The table lists minimum direct gap and electron affinity for 7 films with (010) faces, calculated with LAK in VASP 6.6.1. Prior to these calculations, all structures were relaxed with r2SCAN.

| crystal | crystal structure | film | minimum direct gap (eV) | electron affinity (eV) |
|---|---|---|---|---|
| Ta2O5(010) | Cmmm | 19.7 Å | 2.5 | 4.311 |
| NaNO2(010) | Imm2 | 13.6 Å | 2.4 | 4.341 |
| NbVO5(010) | Cm | 9.3 Å | 2.2 | 4.940 |
| TiGeO4(010) | Cmmm | 13.0 Å | 1.9 | 6.271 |
| CdSb(010) | Pbca | 12.4 Å | 0.9 | 3.760 |
| Al2Ga3InSb6(010) | Cm | 19.7 Å | 0.9 | 3.889 |
| Al2GaSb3(010) | Imm2 | 6.5 Å | 0.7 | 4.524 |

The largest value of minimum direct gap is found for Ta2O5(010), the smallest for Al2GaSb3(010). The two values are 2.5 eV and 0.7 eV. Sorting the entries by minimum direct gap does not produce any recognizable order in electron affinity.